### Computed values: band gaps of crystals of two elements

Below you will find 7 crystals of two elements. Their band gaps were calculated with v2-sregTM, and VASP 6.6.1 was the program used. As a preparation step, all crystal structures were relaxed with HSE06. Keep in mind that the mean atomic mass needs no calculation of this kind, since the formula already fixes it.

| crystal | structure | mean atomic mass (u) | band gap (eV) |
|---|---|---|---|
| SiO2 | C222_1 | 20.03 | 5.58 |
| Si3N4 | P31c | 20.04 | 4.90 |
| SiS2 | C222_1 | 30.74 | 2.86 |
| SrS3 | Aea2 | 45.95 | 1.28 |
| SnO2 | rutile | 50.24 | 1.53 |
| SiSe2 | C222_1 | 62.01 | 2.15 |
| GaAs | wurtzite | 72.32 | 0.89 |

As a general pattern, the band gap tends to be smaller where the mean atomic mass is higher. Some crystals may not follow it. Exceptions do occur, such as SiSe2 compared with SrS3. With 62.01 u against 45.95 u, SiSe2 has the higher mean atomic mass, but its band gap (2.15 eV) is larger than that of SrS3 (1.28 eV). Consider the series SiO2 5.58 eV, SiS2 2.86 eV, SiSe2 2.15 eV. From one crystal to the next, a single element is replaced by the one below it in the same group, and each time the band gap decreases.